Computed band gap and effective electron mass of crystals of four elements

This page collects the band gap and effective electron mass of 6 crystals of four elements, as calculated with PBE in GPAW 26.7.0. The mean atomic mass depends only on the formula, so it is not an outcome of the calculations.

| crystal | structure | band gap (eV) | mean atomic mass (u) | electron mass (mₑ) |
|---|---|---|---|---|
| K4Si7Sn5P12 | Pm | 1.179 | 47.08 | 0.447 |
| LaScAl2O6 | P4/mmm | 1.948 | 33.38 | 0.819 |
| LaAl2BiO6 | I-42m | 2.528 | 49.78 | 0.310 |
| Na3TaH6O7 | R3 | 4.333 | 21.64 | 0.543 |
| Cd6TeSeS4 | C222 | 0.672 | 84.11 | 0.085 |
| Al2Ga2SbAs3 | P-4m2 | 0.562 | 67.49 | 0.047 |

Of all the entries, Na3TaH6O7 comes out with the largest band gap (4.333 eV) and Al2Ga2SbAs3 with the smallest band gap (0.562 eV). Broadly speaking, crystals whose band gap is larger mostly have a lower mean atomic mass. Comparing LaAl2BiO6 and K4Si7Sn5P12 shows an exception. The band gap is larger for LaAl2BiO6 (2.528 eV) than for K4Si7Sn5P12 (1.179 eV). The mean atomic mass, however, is higher for LaAl2BiO6 (49.78 u) than for K4Si7Sn5P12 (47.08 u). Averaged over the 3 entries that contain oxygen, the band gap comes to 2.936 eV, against 0.804 eV for the remaining crystals.

Measured band gaps are usually larger than those calculated with PBE.